Results for crystals that contain phosphorus: volume per atom and density

The table lists the volume per atom and density of 9 crystals that contain phosphorus, calculated with PBEsol in VASP 6.6.1. Unlike the other columns, the mean atomic mass needs no calculation and follows from the formula.

<table>
<tr><th>crystal</th><th>structure</th><th>volume per atom (Å³)</th><th>density (g/cm³)</th><th>mean atomic mass (u)</th></tr>
<tr><td>InPt2P</td><td>Pmn2_1</td><td>16.8</td><td>13.234</td><td>134</td></tr>
<tr><td>YPt2SnP</td><td>P4/nmm</td><td>19.2</td><td>10.900</td><td>126</td></tr>
<tr><td>CrCoP</td><td>Pnma</td><td>10.7</td><td>7.309</td><td>47</td></tr>
<tr><td>Hg2GeSnAs2P2</td><td>C2</td><td>25.1</td><td>6.657</td><td>101</td></tr>
<tr><td>GaIn3P4</td><td>Pmmm</td><td>19.9</td><td>5.604</td><td>67</td></tr>
<tr><td>Zn2CdP2</td><td>P-42m</td><td>19.5</td><td>5.195</td><td>61</td></tr>
<tr><td>Al2InSb2P</td><td>P3m1</td><td>27.8</td><td>4.406</td><td>74</td></tr>
<tr><td>ScAlGa2P4</td><td>I2_12_12_1</td><td>21.5</td><td>3.236</td><td>42</td></tr>
<tr><td>Al3GaAsP3</td><td>Amm2</td><td>21.0</td><td>3.151</td><td>40</td></tr>
</table>

The volume per atom is largest for Al2InSb2P and smallest for CrCoP, with values of 27.8 Å³ and 10.7 Å³. The density mostly runs against the volume per atom. A crystal whose volume per atom is larger usually has a lower density. The tendency does not hold for Hg2GeSnAs2P2 and Zn2CdP2. With a volume per atom of 25.1 Å³ against 19.5 Å³, Hg2GeSnAs2P2 still has a density of 6.657 g/cm³, which is higher than the 5.195 g/cm³ of Zn2CdP2. Hg2GeSnAs2P2 is denser than Zn2CdP2 even though its volume per atom is larger. Its atoms are heavier on average, 101 u against 61 u. Since density is mean atomic mass divided by volume per atom, this accounts for the difference. Likewise, Al2InSb2P has a larger volume per atom than Al3GaAsP3 (27.8 Å³ against 21.0 Å³) but a density that is higher (4.406 g/cm³ against 3.151 g/cm³). Al2InSb2P has the larger volume per atom but still the higher density. The reason is its mean atomic mass of 74 u, against 40 u for Al3GaAsP3. Density is mass over volume, and here the mass difference dominates. Among the 3 crystals that contain aluminium, the volume per atom averages 23.4 Å³. The other crystals average 18.5 Å³. YPt2SnP and Zn2CdP2 are almost equal in volume per atom, 19.2 Å³ and 19.5 Å³, while the density is 10.900 g/cm³ for YPt2SnP and 5.195 g/cm³ for Zn2CdP2.